The table holds calculated static permittivity, minimum direct gap and refractive index of 9 crystals that contain silicon. Method: LDA. Program: VASP 6.6.1.

| crystal | structure | static relative permittivity | minimum direct gap (eV) | long-wavelength refractive index |
|---|---|---|---|---|
| K2SiF6 | Fm-3m | 5 | 7.809 | 1.422 |
| SiO2 | P3_221 | 5 | 6.050 | 1.591 |
| SiO2 | rutile | 10 | 5.673 | 1.850 |
| SiO2 | C222_1 | 4 | 5.508 | 1.500 |
| SiO2 | P4_32_12 | 4 | 5.505 | 1.521 |
| Si3GeO8 | Immm | 11 | 3.901 | 1.899 |
| Si7GeC8 | P3m1 | 10 | 2.841 | 2.669 |
| Si2GeN4 | R3m | 13 | 2.625 | 2.374 |
| HfSiO4 | Cmmm | 21 | 1.761 | 2.074 |

Where the minimum direct gap is larger, the refractive index is mostly lower. SiO2 (P3_221) and SiO2 (C222_1) break the trend. The minimum direct gap is larger for SiO2 (P3_221) (6.050 eV) than for SiO2 (C222_1) (5.508 eV). The refractive index is higher for SiO2 (P3_221) (1.591) than for SiO2 (C222_1) (1.500).

SiO2 (rutile) and SiO2 (P4_32_12) form a further exception. SiO2 (rutile) has the larger minimum direct gap (5.673 eV, with 5.505 eV for SiO2 (P4_32_12)). Its refractive index is nevertheless higher (1.850, with 1.521 for SiO2 (P4_32_12)). The crystals that contain germanium number 3. Their minimum direct gap is 3.122 eV on average, against 5.384 eV for the others. The minimum direct gap is largest for K2SiF6 (7.809 eV) and smallest for HfSiO4 (1.761 eV).